Data for films that contain sulfur: calculated surface energy, ionisation energy, band gap and electron affinity

The following data cover 6 films that contain sulfur. For each, the table gives the surface energy, ionisation energy, band gap and electron affinity, calculated with PBE in VASP.

```
crystal	crystal structure	film	surface energy (J/m²)	ionisation energy (eV)	band gap (eV)	electron affinity (eV)
Pb3Se2S(11-20)	P-3m1	4.3 Å	0.18	4.809	1.64	3.2
SnPbSeS(11-20)	R3m	4.3 Å	0.13	4.690	1.39	3.3
ZnCd2S3(100)	I-4m2	4.1 Å	0.28	5.939	2.18	3.8
GaInS3(010)	Cm	5.8 Å	0.36	6.225	1.91	4.3
Cd3SeS2(11-20)	P3m1	8.5 Å	0.30	5.910	1.55	4.4
BaZrS3(001)	Pnma	10.6 Å	0.49	5.749	1.01	4.7
```

The highest surface energy in the table belongs to BaZrS3(001) (0.49 J/m²). The lowest surface energy belongs to SnPbSeS(11-20) (0.13 J/m²). Broadly, the surface energy follows the electron affinity: a larger electron affinity mostly goes with a higher surface energy.

One exception is SnPbSeS(11-20). Its electron affinity is larger than that of Pb3Se2S(11-20) (3.3 eV against 3.2 eV), yet its surface energy is lower (0.13 J/m² against 0.18 J/m²). The 3 crystals that contain selenium have a mean surface energy of 0.20 J/m². For the others the mean is 0.38 J/m².